## The formation energy and lattice parameter a of crystals with the Heusler structure

Using the unnamed code with PBEsol, the formation energy and lattice parameter a were computed for 9 crystals with the Heusler structure. The table below summarises the results. Unlike the other columns, the mean atomic mass was taken from the formula rather than calculated.

```
crystal  formation energy (eV/atom)  mean atomic mass (u)  a (Å)
NiCu2Pb                       0.287                 98.25  6.106
TiAlCu2                      -0.328                 50.49  5.957
VMn2Sn                       -0.057                 69.88  5.940
ZrAlCd2                       0.098                 85.76  6.793
ScNbRu2                      -0.516                 85.00  6.290
TiRu2Si                      -0.923                 69.52  5.937
Ni2ReSn                       0.269                105.58  6.017
Zn2AgAu                      -0.166                108.90  6.240
LaTiPt2                      -0.582                144.23  6.798
```

Of the crystals in the table, LaTiPt2 had the largest lattice parameter a, at 6.798 Å, and TiRu2Si the smallest, at 5.937 Å. The table showed a tendency for the mean atomic mass to be higher in crystals where the lattice parameter a was larger.

Compared with Ni2ReSn, ScNbRu2 had a larger lattice parameter a, 6.290 Å against 6.017 Å, and yet a lower mean atomic mass, 85.00 u against 105.58 u, contrary to the tendency. ZrAlCd2 and Zn2AgAu formed another exception. Even though ZrAlCd2 showed a larger lattice parameter a than Zn2AgAu (6.793 Å and 6.240 Å), the mean atomic mass calculated for ZrAlCd2, 85.76 u, was lower than the 108.90 u calculated for Zn2AgAu. The crystals ZrAlCd2 and LaTiPt2 had nearly the same lattice parameter a (6.793 Å and 6.798 Å) but clearly different values of mean atomic mass (85.76 u and 144.23 u).